## Calculated ionisation energy, electron affinity, effective electron mass and minimum direct gap for single layers

The table below lists the ionisation energy, electron affinity, effective electron mass and minimum direct gap of 6 single layers, all calculated with LDA in GPAW 26.7.0. These calculations start from structures that had already been relaxed with r2SCAN.

```
crystal     ionisation energy (eV)  electron affinity (eV)  electron mass (mₑ)  minimum direct gap (eV)
VReSe4                       5.361                   4.411               0.630                    1.071
VReTe4                       4.941                   4.342               0.894                    0.732
CdBr2                        7.396                   4.124               0.558                    3.271
CdI2                         6.427                   3.913               0.676                    2.711
CdCl2                        8.196                   4.312               1.354                    3.884
ZrHfSn2Se8                   6.080                   5.531               0.525                    0.945
```

As a rough rule in this table, the minimum direct gap is larger for crystals whose ionisation energy is higher, although not every pair follows it. This does not hold for ZrHfSn2Se8 and VReSe4: the ionisation energy of ZrHfSn2Se8 is higher (6.080 eV compared with 5.361 eV), but its minimum direct gap is smaller, 0.945 eV against 1.071 eV. The ionisation energy spans from 4.941 eV for VReTe4 up to 8.196 eV for CdCl2. The mean ionisation energy is 7.340 eV over the 3 crystals that contain cadmium and 5.461 eV over the others.